This table collects the Debye temperature, lattice parameter a and longitudinal speed of sound of 11 crystals of space group Pmm2 that contain selenium. The values come from LDA calculations carried out in CP2K.

```
crystal   elastic Debye temperature (K)  a (Å)  longitudinal speed of sound (km/s)
Cd4Te3Se                          170.5   4.49                               3.393
Hg4TeSe3                          144.0   4.37                               2.985
Cd4TeSe3                          181.2   4.35                               3.570
ZnHgTeSe                          183.5   4.24                               3.399
ZnCdTeSe                          208.7   4.23                               3.780
CdHgSeS                           173.7   4.20                               3.480
Zn4Te3Se                          244.1   4.19                               4.048
GeSnTeSe                          190.6   4.13                               3.346
Zn4TeSe3                          269.0   4.04                               4.350
ZnCdSeS                           251.8   3.97                               4.381
InCuSeS                           259.4   3.96                               4.471
```

Where the Debye temperature is higher, the lattice parameter a is mostly smaller. ZnHgTeSe and CdHgSeS depart from this. ZnHgTeSe has the higher Debye temperature (183.5 K against 173.7 K), yet its lattice parameter a is larger (4.24 Å against 4.20 Å). In the series Zn4TeSe3 4.04 Å, Cd4TeSe3 4.35 Å, Hg4TeSe3 4.37 Å, only one element changes, moving down its group, and the lattice parameter a increases each time.